# Calculated elastic constant C12, shear modulus and mean nearest-neighbour distance of crystals of three elements

Here I collect 9 crystals of three elements together with their elastic constant C12, shear modulus and mean nearest-neighbour distance. All values come from my own SevenNet-l3i5 calculations in SevenNet.

| crystal | structure | C12 (GPa) | shear modulus (GPa) | mean nearest-neighbour distance (Å) |
|---|---|---|---|---|
| Rb2Sn2O5 | P4/mmm | 109.89 | 36.8 | 2.246 |
| LiAlSi | P4/nmm | 16.88 | 15.8 | 2.642 |
| AlGa6Sb7 | R3 | 16.23 | 17.1 | 2.674 |
| Zr4AlN3 | P6_3/mmc | 136.35 | 77.3 | 2.382 |
| BaTiSb2 | I4/mmm | 30.17 | 16.3 | 3.080 |
| Lu3GaO6 | R3 | 140.37 | 65.4 | 2.091 |
| LiTaO3 | R3c | 59.40 | 71.5 | 1.960 |
| GaInP2 | P3m1 | 34.18 | 34.6 | 2.441 |
| MnFeCo6 | Fm-3m | 124.54 | 72.8 | 2.495 |

Where the elastic constant C12 is higher, the shear modulus is mostly higher as well. I would point to Lu3GaO6 and MnFeCo6 as a case that goes against this. Although Lu3GaO6 has the higher elastic constant C12 (140.37 GPa, compared with 124.54 GPa), its shear modulus (65.4 GPa) is lower than that of MnFeCo6 (72.8 GPa). Of the crystals in the table, Lu3GaO6 has the highest elastic constant C12 (140.37 GPa) and AlGa6Sb7 the lowest (16.23 GPa).